### Maximum gap near the Fermi level and maximum shift of a host atom for a set of point defects in crystals that contain phosphorus

The table below lists the maximum gap near the Fermi level and maximum shift of a host atom of 13 point defects in crystals that contain phosphorus. All values were calculated with r2SCAN in VASP.

```
crystal     crystal structure                                                     defect  max. gap near the Fermi level (eV)  max. shift of a host atom (Å)
Ga4As3P                  Amm2  P-on-Ga antisite (next to 2 As and 2 P), cell of 32 atoms                                 0.2                          0.088
BaCd2P2                 P-3m1                               Ba vacancy, cell of 29 atoms                                 1.2                          0.090
InP               zinc blende                          In interstitial, cell of 33 atoms                                 0.4                          0.130
CaZn2P2                 P-3m1                               Zn vacancy, cell of 29 atoms                                 1.1                          0.136
Al4SbP3                    Cm           P-on-Al antisite (site 4 of 4), cell of 32 atoms                                 0.5                          0.146
Al5GaAs2P4                 Cm       As vacancy (next to 2 Al and 2 Ga), cell of 35 atoms                                 0.9                          0.294
Na3P                 P6_3/mmc                                P vacancy, cell of 23 atoms                                 0.9                          0.358
MgSiP2O8                 Amm2                  P vacancy (site 2 of 2), cell of 23 atoms                                 3.1                          0.431
AlInAsP                  P3m1                 As vacancy (site 3 of 3), cell of 35 atoms                                 0.3                          0.438
PtP2                     Pa-3                           H interstitial, cell of 25 atoms                                 0.9                          0.458
Ga2InP3                  P3m1                           H interstitial, cell of 25 atoms                                 1.3                          0.500
Ga5As3P2                 Imm2                                P vacancy, cell of 29 atoms                                 0.4                          0.584
GaBP2                     R3m                                B vacancy, cell of 27 atoms                                 0.9                          1.826
```

The largest maximum shift of a host atom in the table belongs to the B vacancy in GaBP2, at 1.826 Å. At the other end, the P-on-Ga antisite in Ga4As3P has the smallest maximum shift of a host atom, at 0.088 Å. The maximum gap near the Fermi level does not appear to depend in any clear way on the maximum shift of a host atom for these crystals.